Crystals of space group P2/m that contain selenium: calculated minimum direct gap, density and volume per atom

For 8 crystals of space group P2/m that contain selenium, the table gives the minimum direct gap, density and volume per atom as we calculate them with PBEsol, using VASP.

```
crystal      minimum direct gap (eV)  density (g/cm³)  volume per atom (Å³)
Pb8Se5S3                       0.148              8.1                 27.40
Pb8SeS7                        0.166              7.8                 26.05
Pb6Te5Se                       0.430              8.3                 32.56
CaYScTe2Se2                    0.496              4.9                 28.62
MgGaSe2I                       0.631              4.6                 27.24
MgInSe2I                       0.780              5.0                 28.39
MgScSe2I                       1.166              4.3                 27.17
MgAlSe2I                       1.357              4.1                 26.99
```

The density tends to fall as the minimum direct gap rises: where the minimum direct gap is larger, the density is mostly lower. Pb6Te5Se and Pb8Se5S3 go against this tendency. The minimum direct gap of Pb6Te5Se is larger (0.430 eV against 0.148 eV), yet its density is higher (8.3 g/cm³ against 8.1 g/cm³).

The series MgAlSe2I 1.357 eV, MgGaSe2I 0.631 eV, MgInSe2I 0.780 eV replaces one element by the next one down the group, and the minimum direct gap does not move steadily in one direction. The minimum direct gap ranges from 0.148 eV for Pb8Se5S3 to 1.357 eV for MgAlSe2I. The 4 crystals that contain iodine have a mean minimum direct gap of 0.984 eV, the others one of 0.310 eV.